Using Elk 10.4.9, the densities of states near the Fermi level of the 13 crystals of two elements collected in this table were computed with revPBE. Before these calculations, the structures had been relaxed with PBE. The mean atomic mass is not a calculated result but follows directly from the chemical formula.

```
crystal    structure  DOS within 0.2 eV of the Fermi level (states/eV per atom)  mean atomic mass (u)
ScIr3     Cu3Au type                                                        1.1                155.40
ErSb       rock salt                                                        8.4                144.51
YAu        CsCl type                                                        0.6                142.94
WMo2          I4/mmm                                                        0.6                125.25
Ga3Pt2         P-3m1                                                        0.2                119.87
GeSn           I-4m2                                                        0.5                 95.67
V3Pt           Pm-3n                                                        1.4                 86.98
YAl2     cubic Laves                                                        0.6                 47.62
ScAl2    cubic Laves                                                        0.6                 32.97
TiN        rock salt                                                        0.4                 30.94
VB2           P6/mmm                                                        0.4                 24.19
SiC        NiAs type                                                        0.1                 20.05
SiC        rock salt                                                        0.1                 20.05
```

Crystals with a higher mean atomic mass tend to have a higher density of states near the Fermi level as well. Compared with ScAl2, Ga3Pt2 has a higher mean atomic mass (119.87 u vs. 32.97 u) and still a lower density of states near the Fermi level (0.2 states/eV per atom vs. 0.6 states/eV per atom), contrary to the trend. Despite nearly equal mean atomic mass (144.51 u for ErSb, 142.94 u for YAu), these two crystals differ clearly in density of states near the Fermi level (8.4 states/eV per atom and 0.6 states/eV per atom).